We calculate the volume per atom, band gap and formation energy of 8 crystals of space group R-3m that contain antimony with r2SCAN+rVV10 in VASP and collect the values in the table below. The mean atomic mass does not come from the calculations. It follows from the formula.

| crystal | mean atomic mass (u) | volume per atom (Å³) | band gap (eV) | formation energy (eV/atom) |
|---|---|---|---|---|
| Ta3Sb2 | 157 | 21.062 | 0.000 | −0.0801 |
| GeSb2S4 | 63 | 22.615 | 0.000 | −0.1250 |
| Sb2Te2Se | 116 | 31.037 | 0.154 | −0.1997 |
| GeBi2Sb2I2 | 141 | 33.348 | 0.177 | −0.2124 |
| V3Sb2 | 79 | 17.649 | 0.000 | −0.2135 |
| PbSb2Te4 | 137 | 33.347 | 0.478 | −0.2280 |
| MgHfSb2 | 112 | 25.241 | 0.000 | −0.4414 |
| Pb4Sb2Te2S5 | 114 | 27.719 | 0.431 | −0.5226 |

Nearly equal volumes per atom, 33.348 Å³ for GeBi2Sb2I2 and 33.347 Å³ for PbSb2Te4, come with band gaps that differ clearly, 0.177 eV and 0.478 eV. The table shows a tendency for the band gap to increase with the volume per atom. Compare Sb2Te2Se with Pb4Sb2Te2S5: Sb2Te2Se has the larger volume per atom (31.037 Å³ versus 27.719 Å³) but the smaller band gap (0.154 eV versus 0.431 eV). We split the table: the 3 crystals that contain tellurium average 0.354 eV in band gap, the others 0.035 eV.